For 11 crystals of space group C2 that contain germanium, the table gives the formation energy and volume per atom as calculated with PBEsol. The calculations were run in VASP 6.6.1.

```
crystal,formation energy (eV/atom),volume per atom (Å³)
Ge4SnPb5C2,0.74,26.3
TiHg4GeSe8,-0.34,26.4
Ti2TaVSi6Ge2,-0.54,14.0
Cd2Ge2BiAs2P,0.02,26.2
Si4Ge,0.01,20.5
Ti3TaSi4Ge4,-0.55,14.7
ZrTi3Si4Ge4,-0.57,15.3
Ba4Si5Ge3,-0.44,25.8
ZrHfSi2Ge2,-0.60,16.7
Mg2Ag4GeSnSe8,-0.43,26.0
Ti3NbSi4Ge4,-0.57,14.8
```

The lowest formation energy belongs to ZrHfSi2Ge2, at -0.60 eV/atom. The highest belongs to Ge4SnPb5C2, at 0.74 eV/atom. Looking down the columns, the crystals with the higher formation energy usually also have the larger volume per atom. Compare Ti2TaVSi6Ge2 and ZrHfSi2Ge2: the formation energy is higher for Ti2TaVSi6Ge2 (-0.54 eV/atom, against -0.60 eV/atom), but the volume per atom is smaller (14.0 Å³, against 16.7 Å³). On average, the formation energy is -0.47 eV/atom for the 7 crystals that contain silicon and 0.00 eV/atom for the remaining ones.